### Crystals of space group P2/m that contain tin: calculated maximum zone-centre phonon frequency without LO shift and minimum optical phonon frequency

For 10 crystals of space group P2/m that contain tin, the table lists the maximum zone-centre phonon frequency without LO shift and minimum optical phonon frequency as computed with PET-OMat-S. I ran all calculations in UPET.

```
crystal     max. phonon at Γ, no LO shift (cm⁻¹)  min. optical phonon at Γ (cm⁻¹)
PdSnTe2S2                                    281                            54.09
Sn3Pb5Se8                                    135                           −49.02
ZnSnPb6Te8                                   126                           −35.67
Ge3Sn                                        263                            37.47
InAu2PdSn4                                   179                            19.02
Cu3PtSn4                                     235                            42.61
AgAu3Sn4                                     177                            29.02
CrAgSnS4                                     321                            28.79
CoNiAu2Sn4                                   226                            56.03
V4GeSn3                                      333                           −71.32
```

The minimum optical phonon frequency ranges from −71.32 cm⁻¹ for V4GeSn3 to 56.03 cm⁻¹ for CoNiAu2Sn4. I find no clear relation between the maximum zone-centre phonon frequency without LO shift and the minimum optical phonon frequency in this set. In the phonon frequencies I list in this table, a negative value stands for an imaginary frequency, which indicates that the structure is not stable in this form.